# Density, lattice parameter a and band gap of crystals of space group P3m1 that contain lead from calculation

Calculations with GPAW 26.7.0 at the RPBE level yielded the density, lattice parameter a and band gap reported below for 7 crystals of space group P3m1 that contain lead.

| crystal | density (g/cm³) | a (Å) | band gap (eV) |
|---|---|---|---|
| Si4GePb | 4.405 | 4.10 | 0.000 |
| MgPbTeSe | 4.682 | 4.76 | 1.027 |
| Pb2SbBr | 6.095 | 4.64 | 0.543 |
| SiPb3 | 7.060 | 4.69 | 0.000 |
| Pb2TeSe | 5.959 | 5.42 | 1.327 |
| Pb2SbCl | 5.923 | 4.60 | 0.587 |
| Si5Pb | 4.026 | 4.06 | 0.000 |

- A larger band gap is mostly found in crystals whose lattice parameter a is also larger.
- Not all pairs follow the trend. For SiPb3, the lattice parameter a is larger than for Pb2SbCl (4.69 Å against 4.60 Å), while the band gap of SiPb3 (0.000 eV) is smaller than that of Pb2SbCl (0.587 eV).
- Pb2SbBr and SiPb3 are almost equal in lattice parameter a, at 4.64 Å and 4.69 Å, but their band gaps of 0.543 eV and 0.000 eV are clearly distinct.
- Of all entries, Pb2TeSe shows the largest lattice parameter a, 5.42 Å, and Si5Pb the smallest, 4.06 Å.
- The 3 crystals that contain silicon have a mean lattice parameter a of 4.28 Å, while the remaining ones average 4.85 Å.